**Surface energy and mean nearest-neighbour distance, films with (111) faces**

Calculated surface energy and mean nearest-neighbour distance of 14 films with (111) faces. Method SevenNet-l3i5, program SevenNet.

```
crystal        crystal structure    film  surface energy (J/m²)  mean nearest-neighbour distance (Å)
SnF2(111)               fluorite  13.4 Å                  -0.03                                 2.27
Rb2TeCl6(111)              Fm-3m  12.2 Å                   0.03                                 2.79
ThTl3(111)            Cu3Au type   5.5 Å                   0.41                                 3.19
Cu(111)                      fcc   8.3 Å                   1.37                                 2.55
TiPd3(111)            Cu3Au type   8.9 Å                   1.21                                 2.61
CdPt3(111)            Cu3Au type   4.6 Å                   1.32                                 2.75
LaSn3(111)            Cu3Au type  11.1 Å                   0.32                                 3.20
Ag2O(111)                  Pn-3m   5.6 Å                   0.44                                 2.07
Ni3Ge(111)            Cu3Au type   4.1 Å                   1.49                                 2.49
Al2Pt(111)          antifluorite  13.6 Å                   1.01                                 2.53
VPt3(111)             Cu3Au type   4.5 Å                   1.29                                 2.62
Au3Pt(111)            Cu3Au type   7.0 Å                   1.04                                 2.83
NiCu2(111)              fluorite   9.3 Å                   1.07                                 2.33
Cu3Au(111)            Cu3Au type   8.6 Å                   1.12                                 2.63
```

LaSn3(111) tops the table in mean nearest-neighbour distance with 3.20 Å, and Ag2O(111) comes last with 2.07 Å. No clear link between surface energy and mean nearest-neighbour distance appears here.